Below are Debye temperature and volume per atom of 19 crystals that contain silicon. They come from r2SCAN calculations run in the unnamed code. The mean atomic mass comes directly from the formula, not from the calculations.

| crystal | structure | elastic Debye temperature (K) | mean atomic mass (u) | volume per atom (Å³) |
|---|---|---|---|---|
| SiC4 | R-3m | 1534 | 15 | 7.6 |
| SiGe2SnO8 | Pm | 757 | 35 | 9.6 |
| Si7C | Pm | 705 | 26 | 17.3 |
| SiGeSn2O8 | P2/m | 688 | 39 | 10.3 |
| SiSn3C4 | P-43m | 566 | 54 | 14.4 |
| Si3Ge | P2/m | 550 | 39 | 20.7 |
| W2SiGe3 | Amm2 | 512 | 102 | 14.6 |
| Zn2CdCo6Si3 | Cmmm | 509 | 57 | 11.4 |
| RuSiGe | P4/nmm | 467 | 67 | 15.1 |
| Si3Sn | P3m1 | 439 | 51 | 23.5 |
| SiGe3 | P-4m2 | 420 | 61 | 22.0 |
| HfPtRuSi2 | I-4m2 | 391 | 106 | 15.4 |
| Ca6AuSiN2 | Fm-3m | 382 | 49 | 22.1 |
| NbRuSi | half-Heusler | 363 | 74 | 17.0 |
| BaAlSi | P-6m2 | 352 | 64 | 27.9 |
| SiSn | R-3m | 277 | 73 | 27.1 |
| Cu2SiTe3 | Imm2 | 246 | 90 | 26.0 |
| Li2HgSiTe4 | I-42m | 165 | 94 | 30.6 |
| Au2HgSiTe4 | I-42m | 154 | 142 | 31.0 |

For the Debye temperature, Au2HgSiTe4 marks the low end of the table and SiC4 the high end. As a tendency, a larger volume per atom goes with a lower Debye temperature. The tendency does not hold for Si7C and Zn2CdCo6Si3. Si7C has a larger volume per atom (17.3 Å³ vs. 11.4 Å³). Its Debye temperature is nonetheless higher (705 K vs. 509 K). The 3 crystals that contain carbon have a mean Debye temperature of 935 K. The others average 417 K.